Crystals that contain nitrogen and their calculated elastic constant C33 and elastic constant C44

Listed here are 14 crystals that contain nitrogen together with their elastic constant C33 and elastic constant C44, which were computed with PET-MAD-S 1.6 using UPET.

| crystal | structure | C33 (GPa) | C44 (GPa) |
|---|---|---|---|
| TaVN2 | P-6m2 | 771.10 | 231.25 |
| HfNb2VN4 | P-6m2 | 594.37 | 154.85 |
| HfTi2CN2 | I4/mmm | 585.19 | 131.79 |
| B3PN2 | I-4m2 | 559.27 | 300.64 |
| Ti4VC2N3 | R3m | 427.88 | 184.03 |
| ScZrN2 | R-3m | 403.80 | 168.01 |
| TaVN2 | P3m1 | 400.80 | 33.51 |
| Ti3Nb2V2N7 | R3m | 398.47 | 177.39 |
| Y2In5N7 | R-3m | 329.06 | 83.00 |
| Al2InPN2 | P3m1 | 280.14 | 58.36 |
| ScAlN2 | P3m1 | 223.11 | 69.89 |
| AlGa4As4N | R3m | 175.92 | 37.97 |
| Si3As3N | P6_3/m | 124.73 | 41.06 |
| LiTaNCl | P-6m2 | 68.11 | 10.68 |

Of all the crystals in the table, TaVN2 (P-6m2) shows the highest elastic constant C33 (771.10 GPa) and LiTaNCl the lowest (68.11 GPa). The elastic constant C44 and the elastic constant C33 tend to rise together: where the elastic constant C44 is higher, the elastic constant C33 is mostly higher too. ScAlN2 and TaVN2 (P3m1) go against this: ScAlN2 has the higher elastic constant C44 of the two (69.89 GPa against 33.51 GPa), yet its elastic constant C33 is lower (223.11 GPa against 400.80 GPa). A further exception concerns Ti4VC2N3 and HfNb2VN4: Ti4VC2N3 has the higher elastic constant C44 of the two, 184.03 GPa against 154.85 GPa, yet its elastic constant C33 is lower than that of HfNb2VN4, with 427.88 GPa compared with 594.37 GPa. Taken separately, the 5 crystals that contain vanadium average 518.52 GPa in elastic constant C33, and the rest average 305.48 GPa.